## Crystals that contain lithium and their calculated minimum direct gaps

For 9 crystals that contain lithium, the minimum direct gaps were calculated with HSE06, using VASP 6.6.1, and are collected in the table that follows. It should be mentioned that the crystal structures had been relaxed with PBEsol before these values were calculated. It should be kept in mind that the mean atomic mass follows from the formula alone and is not a computed result.

```
crystal       structure  minimum direct gap (eV)  mean atomic mass (u)
Li2TiMoO6            R3                    4.601                  25.4
K3LiCr2O8         P-3m1                    4.343                  25.4
Na2Li3F5         I4/mmm                    9.223                  16.2
LiCdAs     half-Heusler                    0.802                  64.8
Cs3LiGe4           Pnma                    1.727                  87.0
LiAlH4           I4_1/a                    4.901                   6.3
Li2SnN2           P-3m1                    3.453                  32.1
Li7TaO6              R3                    6.319                  23.3
KLiTe            P4/nmm                    3.399                  57.9
```

The minimum direct gap and the mean atomic mass tend to move in opposite directions: where the minimum direct gap is larger, the mean atomic mass is mostly lower. Consider, as a counterexample, Na2Li3F5 and LiAlH4. The minimum direct gap is 9.223 eV for Na2Li3F5 and 4.901 eV for LiAlH4, whereas the mean atomic mass is 16.2 u and 6.3 u, so the mean atomic mass of Na2Li3F5 is higher despite its larger minimum direct gap. The minimum direct gap is largest for Na2Li3F5, which reaches 9.223 eV, and smallest for LiCdAs, which has 0.802 eV.